Each row gives one of 17 crystals that contain tin, with the formation energy and volume per atom calculated with PBE in VASP 6.6.1.

| crystal | structure | formation energy (eV/atom) | volume per atom (Å³) |
|---|---|---|---|
| Si7Sn2C3 | Cm | 0.43 | 15.99 |
| Nd2NiSn3 | P6/mmm | -0.57 | 25.91 |
| LuMn6Ge2Sn4 | P6/mmm | -0.22 | 16.43 |
| Na2CdSn | P6_3/mmc | -0.22 | 28.18 |
| Fe2CuSn2 | Pmma | 0.05 | 16.41 |
| CdCu2SnO4 | P-3m1 | -0.79 | 15.22 |
| LuPtSn | P-62m | -1.03 | 21.28 |
| Si5Sn3 | Cm | 0.22 | 25.69 |
| SrSnSe2 | R-3m | -1.21 | 30.01 |
| Si2Ge7Sn | R3m | 0.05 | 24.26 |
| ErCo6Ge4Sn2 | P6/mmm | -0.27 | 14.51 |
| SiGeSn2O8 | R3m | -1.66 | 23.95 |
| KSn3P3 | Pnma | -0.21 | 29.46 |
| CoSiSn2 | Cmce | -0.04 | 18.48 |
| Si4Ge5Sn | I-4m2 | 0.06 | 23.34 |
| InCu9SnSb | P4mm | 0.06 | 14.70 |
| CuAgSnBi | Pmm2 | 0.06 | 23.10 |

In this table, the formation energy and the volume per atom show no clear relation.